Calculations with MACE-MPA-0, run in MACE 0.3.16, provide the volume per atom, bulk modulus and minimum optical phonon frequency of the 11 crystals that contain palladium below. The formula of each crystal fixes its mean atomic mass, so this column is not a calculated result.

| crystal | structure | volume per atom (Å³) | mean atomic mass (u) | bulk modulus (GPa) | min. optical phonon at Γ (cm⁻¹) |
|---|---|---|---|---|---|
| Au2PdSn3 | P-3m1 | 22.70 | 143 | 79 | 28.4 |
| Au6PdPt | P4/mmm | 17.38 | 185 | 149 | 58.3 |
| Fe3Pd5 | Pm | 14.46 | 87 | 152 | 62.0 |
| Ti3CoPd2Ge3 | Amm2 | 15.09 | 70 | 152 | 79.8 |
| NiPd2PtSi4 | Pm | 14.24 | 72 | 156 | 68.8 |
| PdPt2IrSi4 | Pm | 14.93 | 100 | 187 | 50.4 |
| FeNi2Pd2Pt | C2 | 13.71 | 97 | 190 | 87.6 |
| Pd3Pt2 | Immm | 15.44 | 142 | 192 | 64.3 |
| TiPd3 | Cu3Au type | 15.13 | 92 | 194 | 146.2 |
| Pd3Ir | P2_1/m | 15.04 | 128 | 198 | 90.9 |
| PdPt | P4/mmm | 15.44 | 151 | 204 | 126.8 |

As a rule, the minimum optical phonon frequency is higher where the bulk modulus is higher, with some exceptions. Against the trend, the minimum optical phonon frequency of PdPt2IrSi4 is lower than that of Ti3CoPd2Ge3, 50.4 cm⁻¹ against 79.8 cm⁻¹, although its bulk modulus is higher, 187 GPa against 152 GPa. A similar bulk modulus does not mean a similar minimum optical phonon frequency: Pd3Pt2 has 192 GPa and 64.3 cm⁻¹, TiPd3 has 194 GPa and 146.2 cm⁻¹.